### Calculated maximum gap near the Fermi level, maximum atomic spin moment and change in volume per atom of point defects in crystals that contain zinc

The table lists the maximum gap near the Fermi level, maximum atomic spin moment and change in volume per atom of 8 point defects in crystals that contain zinc, calculated with r2SCAN+D3(BJ)-ATM in the unnamed plane-wave code.

```
crystal    crystal structure                      defect  max. gap near the Fermi level (eV)  max. spin moment of an atom (μB)  change in volume (%)
ZnGeO3                  Pnma  In-doped, cell of 40 atoms                                 2.6                               0.1                  3.26
MgZn2O3                 Pmm2                    6.25% Ag                                 1.6                               0.3                  1.22
MgZnO2                Pmc2_1  Ag-doped, cell of 32 atoms                                 1.7                               0.3                  1.80
ZnO                 wurtzite   N-doped, cell of 36 atoms                                 1.0                               0.3                 -0.04
ZnAl2O4               spinel  Ag-doped, cell of 56 atoms                                 3.8                               0.4                  1.43
Mg5ZnO6                 Amm2  Au-doped, cell of 48 atoms                                 1.0                               0.4                  1.77
ZnS                   P6_3mc  Re-doped, cell of 32 atoms                                 1.3                               0.4                  0.06
ZnAg2SiO4                 Pc  Cu-doped, cell of 32 atoms                                 0.7                               0.6                 -0.36
```

At the extremes of change in volume per atom stand In-doped ZnGeO3 with 3.26 % and Cu-doped ZnAg2SiO4 with -0.36 %. A larger change in volume per atom mostly goes with a larger maximum gap near the Fermi level. A counterexample is Ag-doped MgZnO2, whose change in volume per atom of 1.80 % is larger than the 1.43 % of Ag-doped ZnAl2O4, while its maximum gap near the Fermi level, 1.7 eV, is smaller than the 3.8 eV found for Ag-doped ZnAl2O4.